### Crystals of three elements: longitudinal speed of sound, minimum direct gap, heat capacity at 300 K and entropy at 298 K

For 9 crystals of three elements, the table gives the longitudinal speed of sound, minimum direct gap, heat capacity at 300 K and entropy at 298 K that PBEsol calculations in VASP 6.6.1 yield.

```
crystal               longitudinal speed of sound (km/s)  minimum direct gap (eV)  isobaric heat capacity at 300 K (J/(K·mol of atoms))  entropy at 298 K (J/(K·mol of atoms))
Be4TeSe3 (P-43m)                                     5.5                      1.9                                                  20.1                                   23.0
Ga4AsP3 (P-43m)                                      5.8                      1.2                                                  22.3                                   27.9
Ga3AsP2 (Imm2)                                       5.6                      1.3                                                  22.4                                   28.5
LiCdP (half-Heusler)                                 5.0                      0.7                                                  23.0                                   29.3
NaLaS2 (R-3m)                                        4.4                      2.9                                                  24.1                                   33.8
Na4SeS (P4/mmm)                                      4.7                      2.2                                                  24.4                                   34.3
Al3InSb4 (R3m)                                       4.3                      0.8                                                  23.2                                   35.8
MgZn3Te4 (P-43m)                                     3.7                      1.3                                                  24.0                                   40.6
K2AuP (Cmcm)                                         2.9                      0.8                                                  25.1                                   42.7
```

In most cases, a crystal with a higher longitudinal speed of sound shows a lower entropy at 298 K. The tendency does not hold for Ga4AsP3 and Be4TeSe3. Although Ga4AsP3 has a higher longitudinal speed of sound (5.8 km/s against 5.5 km/s), its entropy at 298 K is higher than that of Be4TeSe3 (27.9 J/(K·mol of atoms) against 23.0 J/(K·mol of atoms)).